**Calculated degree of spin polarisation near the Fermi level and density of states near the Fermi level of crystals of four elements**

This table holds calculated degree of spin polarisation near the Fermi level and density of states near the Fermi level for 17 crystals of four elements. The calculations used LDA as implemented in FLEUR. Before these calculations, each structure was relaxed with PBEsol. Unlike the other columns, the mean atomic mass follows directly from the formula.

```
crystal             degree of spin polarisation (%)  mean atomic mass (u)  DOS within 0.2 eV of the Fermi level (states/eV per atom)
Cs2DyCuCl6 (Fm-3m)                              100                    70                                                      1.800
DyTl2CuCl6 (Fm-3m)                              100                    85                                                      1.778
CoCuPdPt (Pmmm)                                  66                   106                                                      1.469
MnFeCo3Ni3 (P4mm)                                17                    58                                                      1.418
MnCoNi3Pd3 (P-4m2)                               66                    76                                                      1.161
FeNiPdPt (P2/m)                                  58                   104                                                      1.139
Fe3CoNiPt (P4mm)                                 69                    80                                                      1.091
HfFeCoNi (Pmm2)                                  63                    88                                                      1.006
MnFeNi3Pd3 (Amm2)                                35                    76                                                      0.743
TiCrCN (R3m)                                     36                    31                                                      0.738
Ba2CaOsO6 (Fm-3m)                                 9                    60                                                      0.688
MnFeMo4B4 (P4/m)                                  6                    54                                                      0.594
MnCoRhGe (F-43m)                                 33                    72                                                      0.401
Hf2TiCrN4 (Pmm2)                                  1                    64                                                      0.397
MnAgPtGe (F-43m)                                  1                   108                                                      0.390
LuScMn2O6 (P-3m1)                                31                    43                                                      0.147
YScMn2O6 (P-3m1)                                 29                    34                                                      0.146
```

Where the degree of spin polarisation near the Fermi level is higher, the density of states near the Fermi level is usually higher too. TiCrCN has a higher degree of spin polarisation near the Fermi level than MnFeCo3Ni3 (36 % against 17 %). Its density of states near the Fermi level is nevertheless lower: 0.738 states/eV per atom against 1.418 states/eV per atom. The same holds for LuScMn2O6 against MnFeMo4B4: degree of spin polarisation near the Fermi level 31 % against 6 %, hence higher for LuScMn2O6, while the density of states near the Fermi level of LuScMn2O6 (0.147 states/eV per atom) is lower than the 0.594 states/eV per atom of MnFeMo4B4.